## Crystals of space group P-3m1: Young's modulus and effective hole mass

We report the Young's modulus and effective hole mass of 6 crystals of space group P-3m1. The values were obtained from rVV10 calculations in the unnamed plane-wave code.

| crystal | Young's modulus (GPa) | hole mass (mₑ) |
|---|---|---|
| Pt3SnS8 | 76.0 | 0.55 |
| Sc2Ge2S5 | 61.7 | 0.59 |
| Zn2Al2Se5 | 51.8 | 0.60 |
| Sc2Ge2Se5 | 57.7 | 0.63 |
| Sc2Ge2Te5 | 52.4 | 0.81 |
| Y2Ge2Te5 | 48.6 | 1.23 |

The Young's modulus is highest for Pt3SnS8 and lowest for Y2Ge2Te5. On the whole, the effective hole mass and the Young's modulus move in opposite directions, with a larger effective hole mass mostly matching a lower Young's modulus. A departure from this pattern appears for Sc2Ge2Se5 and Zn2Al2Se5. The effective hole mass is larger for Sc2Ge2Se5 (0.63 mₑ) than for Zn2Al2Se5 (0.60 mₑ), yet the Young's modulus is higher for Sc2Ge2Se5 (57.7 GPa) than for Zn2Al2Se5 (51.8 GPa).